**Mean nearest-neighbour distance, Poisson's ratio and elastic constant C44 of crystals of space group P-6m2**

The table below covers 8 crystals of space group P-6m2. The mean nearest-neighbour distance, Poisson's ratio and elastic constant C44 in it were calculated with PET-OMAD-S+D3(BJ), using UPET 0.3.1.

| crystal | mean nearest-neighbour distance (Å) | Poisson's ratio | C44 (GPa) |
|---|---|---|---|
| WMo3S8 | 2.381 | 0.237 | 26 |
| WMoTe2S2 | 2.553 | 0.239 | 32 |
| GaBAsN | 1.891 | 0.311 | 2 |
| NaTaSeS | 2.576 | 0.239 | 51 |
| AlB5P6 | 1.936 | 0.255 | 12 |
| NaVSeS | 2.483 | 0.229 | 50 |
| WMoSe2S2 | 2.446 | 0.234 | 29 |
| AlBAsN | 1.872 | 0.306 | 4 |

The elastic constant C44 spans from 2 GPa for GaBAsN up to 51 GPa for NaTaSeS. Now compare mean nearest-neighbour distance with elastic constant C44: crystals with a larger mean nearest-neighbour distance mostly have a higher elastic constant C44 too. Against the trend, WMoTe2S2 has a larger mean nearest-neighbour distance than NaVSeS, 2.553 Å against 2.483 Å, and an elastic constant C44 that is lower, 32 GPa against 50 GPa. Averaged over the 5 crystals that contain sulfur, the elastic constant C44 is 38 GPa, while the others come to 6 GPa.